**Carbon vacancies, calculated outward shift of the neighbours and maximum shift of a host atom**

In the table below, 12 carbon vacancies are listed together with their outward shift of the neighbours and maximum shift of a host atom, which were calculated with r2SCAN using the unnamed code.

```
crystal,crystal structure,defect,mean outward shift of neighbours (Å),max. shift of a host atom (Å)
HfTa2Nb2C5,R3m,"C vacancy (next to 3 Nb and 3 Ta), cell of 29 atoms",0.12,0.129
Si4GeC3,P-43m,"C vacancy, cell of 63 atoms",0.06,0.340
Si4GeC,P3m1,"C vacancy, cell of 23 atoms",-1.34,1.342
ThAl4C4,I4/m,"C vacancy, cell of 26 atoms",0.09,0.233
YbC6,P6_3/mmc,"C vacancy, cell of 55 atoms",0.07,1.052
Si3C,Imm2,"C vacancy, cell of 39 atoms",-0.18,1.242
SrC2,I4/mmm,"C vacancy, cell of 47 atoms",-0.38,0.383
C,P6_3/mmc,"C vacancy, cell of 71 atoms",0.12,0.119
LaB5C,P4mm,"C vacancy, cell of 55 atoms",0.00,0.173
Si7SnC8,Pm,"C vacancy (site 6 of 8), cell of 31 atoms",0.01,0.217
Si2GeSnC2,I-4m2,"C vacancy, cell of 29 atoms",-0.06,0.310
CaC2,I4/mmm,"C vacancy, cell of 47 atoms",-0.36,0.364
```

- For most entries, a larger maximum shift of a host atom is accompanied by a smaller outward shift of the neighbours.
- The C vacancy in YbC6 and the C vacancy in Si2GeSnC2 run against this tendency. Although the C vacancy in YbC6 has the larger maximum shift of a host atom (1.052 Å, compared with 0.310 Å for the C vacancy in Si2GeSnC2), its outward shift of the neighbours of 0.07 Å is larger than the -0.06 Å of the C vacancy in Si2GeSnC2.
- Another deviation is observed for the C vacancy in Si4GeC3 relative to the C vacancy in LaB5C. The maximum shift of a host atom of the C vacancy in Si4GeC3 is larger (0.340 Å versus 0.173 Å), whereas the outward shift of the neighbours of the C vacancy in Si4GeC3, at 0.06 Å, is larger than that of the C vacancy in LaB5C, at 0.00 Å.
- The 3 crystals that contain germanium have a mean outward shift of the neighbours of -0.45 Å, the others one of -0.06 Å.